Net spin moment per atom, work function and mean nearest-neighbour distance for films with (001) faces

Each of the 12 films with (001) faces below appears with its net spin moment per atom, work function and mean nearest-neighbour distance, computed with PBE in Quantum ESPRESSO.

```
crystal	crystal structure	film	net moment per atom (μB)	work function (eV)	mean nearest-neighbour distance (Å)
Fe(001)	bcc	21.3 Å	2.42	3.932	2.45
MnP(001)	Pnma	5.8 Å	1.06	5.046	2.28
MnO2(001)	rutile	4.3 Å	1.00	5.402	1.81
MnSi(001)	P2_13	9.0 Å	0.78	4.266	2.33
Mn3BP2(001)	–	9 Å, B at the surface	0.72	4.624	2.16
KMnS2(001)	C2/c	9.7 Å	0.62	4.535	2.45
Ni2Pt3(001)	–	10 Å, Ni at the surface	0.58	4.640	2.60
VO2(001)	rutile	5.7 Å	0.33	4.857	1.78
Nb2V3O10(001)	–	7 Å, Nb at the surface	0.20	4.067	1.90
Co3Se4(001)	C2/m	5.4 Å	0.19	5.020	2.22
TaVWSi6(001)	–	13 Å, V at the surface	0.11	4.300	2.52
Ni2Cu3(001)	–	13 Å, Ni at the surface	0.04	4.518	2.46
```

At 2.42 μB, the net spin moment per atom of Fe(001) is the largest in the table, while Ni2Cu3(001) has the smallest, 0.04 μB. Between mean nearest-neighbour distance and net spin moment per atom, the table shows no evident trend. Split by whether they contain vanadium, the crystals give mean values of net spin moment per atom of 0.21 μB for the 3 that do and 0.82 μB for those that do not. Although the mean nearest-neighbour distance of Fe(001) (2.45 Å) is close to that of Ni2Cu3(001) (2.46 Å), their net spin moment per atom differs clearly, at 2.42 μB and 0.04 μB.